Calculated formation energy and mean nearest-neighbour distance for crystals that contain hafnium

The following table gives the formation energy and mean nearest-neighbour distance for 6 crystals that contain hafnium. The values are results of PBEsol calculations run in VASP 6.6.1.

```
crystal     structure  formation energy (eV/atom)  mean nearest-neighbour distance (Å)
Hf2W3Si10        C2/m                     −0.4213                               2.6151
HfCoPt2Si4         Pm                     −0.6285                               2.3687
Hf2GaPt          Pmmm                     −0.6990                               2.8715
HfTaN2           P3m1                     −1.1192                               2.0313
ZrHfSn2O8         I-4                     −2.6298                               2.0136
HfTiSi6O16         C2                     −2.9444                               1.6407
```

The formation energy ranges from −2.9444 eV/atom for HfTiSi6O16 to −0.4213 eV/atom for Hf2W3Si10. Crystals with a larger mean nearest-neighbour distance tend to have a higher formation energy as well, although the relation is not strict. A counterexample is provided by Hf2GaPt and Hf2W3Si10. The former has the larger mean nearest-neighbour distance, 2.8715 Å as opposed to 2.6151 Å, but the lower formation energy, −0.6990 eV/atom as opposed to −0.4213 eV/atom. Although the mean nearest-neighbour distance of HfTaN2 (2.0313 Å) is close to that of ZrHfSn2O8 (2.0136 Å), the two differ clearly in formation energy, with −1.1192 eV/atom against −2.6298 eV/atom.